**Elastic constant C12, formation energy and Debye temperature of crystals that contain silicon**

The table below lists elastic constant C12, formation energy and Debye temperature for 11 crystals that contain silicon. All values were calculated with r2SCAN in the unnamed plane-wave code.

```
crystal    structure  C12 (GPa)  formation energy (eV/atom)  elastic Debye temperature (K)
NbMoSiC        P-6m2      159.8                       -0.39                            561
V4SiC3      P6_3/mmc      158.3                       -0.61                            819
Si2PbN4        I-42d      144.7                       -0.40                            541
ZrTa2SiC4       P3m1      121.3                       -0.14                            397
WMoSi2Ge2       P4mm      108.7                       -0.16                            588
Mg2SiSnN4        I-4      104.4                       -0.89                            638
HfMoSi          P3m1      100.1                       -0.08                            272
LaSi2Ge2       P-3m1       72.2                       -0.24                            285
NbSi2         P6_222       68.7                       -0.54                            696
Si5Ge           P3m1       49.1                        0.01                            581
SiGeO4           I-4      -19.0                       -2.37                            382
```

In this set, the elastic constant C12 doesn't follow the Debye temperature in any clear direction.